# Computed work function, mean nearest-neighbour distance, surface energy and density of states near the Fermi level for films with (100) faces

This section records the work function, mean nearest-neighbour distance, surface energy and density of states near the Fermi level calculated for 7 films with (100) faces. All values came from r2SCAN calculations carried out in the unnamed code.

```
crystal          crystal structure    film  work function (eV)  mean nearest-neighbour distance (Å)  surface energy (J/m²)  DOS within 0.2 eV of the Fermi level (states/eV per atom)
Ni2B(100)                   I4/mcm   7.5 Å               4.383                                2.001                    3.0                                                        0.6
TiSi2(100)                    Cmcm   5.3 Å               4.342                                2.499                    2.2                                                        0.7
ThRh2Si2(100)               I4/mmm   4.1 Å               4.405                                2.438                    1.9                                                        0.9
NiPdSi2(100)                Pmn2_1  10.2 Å               4.722                                2.295                    1.6                                                        0.4
HfTiGa2As2(100)                 C2   8.9 Å               4.323                                2.625                    1.2                                                        0.6
RuSn2(100)                  I4/mcm  12.7 Å               4.387                                2.691                    1.1                                                        0.7
InNiAg(100)                   I4mm   9.4 Å               4.254                                2.558                    1.0                                                        0.5
```

Of the crystals in the table, Ni2B(100) had the highest surface energy, at 3.0 J/m², and InNiAg(100) the lowest, at 1.0 J/m². A lower surface energy was usually found in the crystals whose mean nearest-neighbour distance was larger. One exception was TiSi2(100), whose mean nearest-neighbour distance of 2.499 Å was larger than the 2.295 Å of NiPdSi2(100), while its surface energy, 2.2 J/m², was higher than that of NiPdSi2(100), 1.6 J/m².